# Calculated formation energies for crystals that contain hafnium

For 10 crystals that contain hafnium I calculated the formation energies with PBEsol, using VASP 6.6.1. The results are in the table below. Mean atomic masses are not from the calculations but from the formulas.

| crystal | mean atomic mass (u) | formation energy (eV/atom) |
|---|---|---|
| Hf3GaN2 (Immm) | 105.53 | -1.1550 |
| Hf2Ru3MoSi3 (Amm2) | 93.38 | -0.7896 |
| HfTa2Si4Ge2 (C222) | 88.67 | -0.5221 |
| ZrHf6InN8 (Fm-3m) | 86.81 | -1.6209 |
| HfSnPb4Sb2O13 (Cm) | 75.12 | -1.8103 |
| Hf2NbVN4 (P-1) | 69.61 | -1.6099 |
| HfNbO4 (P4/mmm) | 55.90 | -3.0236 |
| Ba2Sr2HfTi2NbO12 (P-4m2) | 50.45 | -3.2350 |
| HfTiO4 (P2_1/c) | 48.39 | -3.3710 |
| Na8HfO6 (R-3) | 30.56 | -1.7688 |

As a rule, the higher the mean atomic mass, the higher the formation energy, although the trend is not strict. One case against the trend: for Hf3GaN2 the mean atomic mass is 105.53 u and the formation energy is -1.1550 eV/atom, for HfTa2Si4Ge2 the mean atomic mass is 88.67 u and the formation energy is -0.5221 eV/atom. The higher mean atomic mass here comes with the lower formation energy. Averaged over the 5 crystals that contain oxygen, the formation energy is -2.6417 eV/atom, against -1.1395 eV/atom for the rest. The highest formation energy in the table belongs to HfTa2Si4Ge2 (-0.5221 eV/atom), the lowest to HfTiO4 (-3.3710 eV/atom).